Formation energy, mean nearest-neighbour distance and density across crystals that contain strontium

This covers 10 crystals that contain strontium. The formation energy, mean nearest-neighbour distance and density in the table were all obtained from r2SCAN calculations in VASP.

```
crystal,structure,formation energy (eV/atom),mean nearest-neighbour distance (Å),density (g/cm³)
Sr3SiO,Pm-3m,-1.49,2.73,4.0
Sr2CdPt,R3m,-0.56,3.01,5.5
Sr2NbInO6,P4/mmm,-2.84,2.15,5.8
Sr2SnPbO6,I4/m,-2.21,2.18,7.0
SrIn3,Cu3Au type,-0.38,3.42,6.4
SrPdPt,P-4m2,-0.81,2.92,10.7
Sr2IN,R-3m,-1.38,2.87,4.8
BaSr3Nb2Al2O12,I4mm,-3.27,2.09,5.6
BaSr3S6,Imm2,-1.87,2.64,3.7
Sr2TiGeO6,Fm-3m,-3.02,2.07,5.7
```

Crystals with a higher formation energy mostly have a larger mean nearest-neighbour distance as well, though not in every case. Sr2TiGeO6 doesn't fit that tendency. Its formation energy is higher than that of BaSr3Nb2Al2O12 (-3.02 eV/atom against -3.27 eV/atom), yet its mean nearest-neighbour distance is smaller (2.07 Å against 2.09 Å). For the 5 crystals that contain oxygen, the mean formation energy is -2.57 eV/atom. For all the others it is -1.00 eV/atom.